### Crystals of three elements: density, mean nearest-neighbour distance and formation energy from calculations

For 8 crystals of three elements we calculated the density, mean nearest-neighbour distance and formation energy with rev-vdW-DF2 in CP2K, and the table collects the results. The mean atomic mass is just the formula's atomic masses averaged, so it is not an output of the calculations.

\begin{tabular}{lrrrr}
\hline
crystal & density (g/cm³) & mean atomic mass (u) & mean nearest-neighbour distance (Å) & formation energy (eV/atom) \\
\hline
ZrTiS4 (P-6m2) & 3.58 & 44.6 & 2.524 & -1.4392 \\
Hf2TeSe3 (P-3m1) & 7.42 & 120.2 & 2.720 & -1.2438 \\
NbW3Te8 (P-6m2) & 8.61 & 138.8 & 2.776 & -0.0683 \\
Nb3Se2S4 (P1) & 5.08 & 62.8 & 2.515 & -1.1044 \\
RhIrW6 (Pm-3) & 18.69 & 174.8 & 2.566 & 0.0208 \\
AlIn4Sb5 (R3m) & 5.15 & 109.5 & 2.819 & -0.0957 \\
MgSc2Se4 (spinel) & 4.05 & 61.4 & 2.626 & -1.6210 \\
Si6SnC (P-42m) & 3.27 & 37.4 & 2.179 & 0.3191 \\
\hline
\end{tabular}

Here the density and the mean atomic mass put the crystals in the same order, from first to last. If you scan the density column, the top value belongs to RhIrW6 with 18.69 g/cm³ and the bottom value to Si6SnC with 3.27 g/cm³.